For 10 boron vacancies I calculated maximum gap near the Fermi level and maximum shift of a host atom with r2SCAN. The runs were done in VASP 6.6.1, and the results are in the table.

| crystal | crystal structure | defect | max. gap near the Fermi level (eV) | max. shift of a host atom (Å) |
|---|---|---|---|---|
| Na3BN2 | P2_1/c | B vacancy, cell of 23 atoms | 1.403 | 1.7 |
| B2PN | P3m1 | B vacancy (3-fold site), cell of 35 atoms | 0.297 | 0.4 |
| B6P5N | Cm | B vacancy (site 2 of 4), cell of 35 atoms | 0.843 | 0.3 |
| B6PN5 | R3 | B vacancy (site 4 of 4), cell of 47 atoms | 3.768 | 0.3 |
| BaTiB2O6 | R-3 | B vacancy, cell of 29 atoms | 1.823 | 0.3 |
| AlGaB4N6 | Pm | B vacancy (site 3 of 4), cell of 23 atoms | 1.617 | 0.3 |
| GaB2As3 | Imm2 | B vacancy, cell of 29 atoms | 0.744 | 0.2 |
| B2AsP | P-4m2 | B vacancy, cell of 31 atoms | 0.649 | 0.1 |
| BN | – | B vacancy, sheet, cell of 31 atoms | 2.938 | 0.1 |
| BP | wurtzite | B vacancy, cell of 35 atoms | 0.559 | 0.0 |

There is no discernible trend of maximum shift of a host atom with maximum gap near the Fermi level among these entries. Maximum shift of a host atom ranges from 0.0 Å for the B vacancy in BP to 1.7 Å for the B vacancy in Na3BN2.